### Computed band gap, energy above the bulk and mean nearest-neighbour distance for a set of single layers that contain sulfur

The table below lists the band gap, energy above the bulk and mean nearest-neighbour distance of 11 single layers that contain sulfur, as calculated with vdW-DF-cx in SIESTA 5.4.2.

```
crystal	band gap (eV)	energy above the bulk (J/m²)	mean nearest-neighbour distance (Å)
WSeS	1.8	0.4	2.4678
WMoS4	1.8	0.5	2.4125
In4TeSeS2	1.5	0.3	2.6114
Ge2SeS	1.3	0.6	2.4987
PtSnS4	1.2	0.4	2.4428
Sc2Ge2S5	1.1	0.4	2.5994
PtSnSe3S	0.8	0.4	2.5187
TaWTe2S2	0.0	0.6	2.5453
TiSnS4	0.0	0.4	2.4793
VWMoS6	0.0	0.5	2.3836
SnTeS	0.0	0.4	2.7585
```

Within this set, the band gap cannot be inferred from the mean nearest-neighbour distance in any clear way. WSeS and TiSnS4 have nearly the same mean nearest-neighbour distance (2.4678 Å and 2.4793 Å) but clearly different band gaps (1.8 eV and 0.0 eV).